**Change in volume per atom and distance to the site's neighbours of point defects in crystals that contain tin**

For each of 8 point defects in crystals that contain tin, the change in volume per atom and distance to the site's neighbours were calculated with PBE in the unnamed code and entered in the table below.

```
crystal	crystal structure	defect	change in volume (%)	mean distance to neighbours (Å)
Si4Ge5Sn	I-4m2	B-doped, cell of 30 atoms	-2.807	2.1542
Si7Ge8Sn	Cm	B-doped, cell of 32 atoms	-2.742	2.1498
Cd2SnSe3	P-3m1	Sb-doped, cell of 24 atoms	0.032	2.9332
GeSn	wurtzite	As-doped, cell of 48 atoms	0.435	2.7459
SiGe5Sn4	Imm2	25% Sb	1.585	2.6912
Cu2ZnSnSe4	I-42m	I-doped, cell of 40 atoms	1.910	2.8360
Si7Ge4Sn	Cm	Sb-doped, cell of 24 atoms	2.177	2.6742
Ba2ZrSnO6	Fm-3m	Cl-doped, cell of 40 atoms	4.834	2.4234
```

No crystal in the table exceeds Sb-doped Cd2SnSe3 in distance to the site's neighbours (2.9332 Å), and none falls below B-doped Si7Ge8Sn (2.1498 Å). Ordering the crystals by change in volume per atom does not bring the distance to the site's neighbours into any recognisable order. Dividing the table by whether the crystals contain silicon gives a mean distance to the site's neighbours of 2.4173 Å for the 4 that do and 2.7346 Å for those that do not.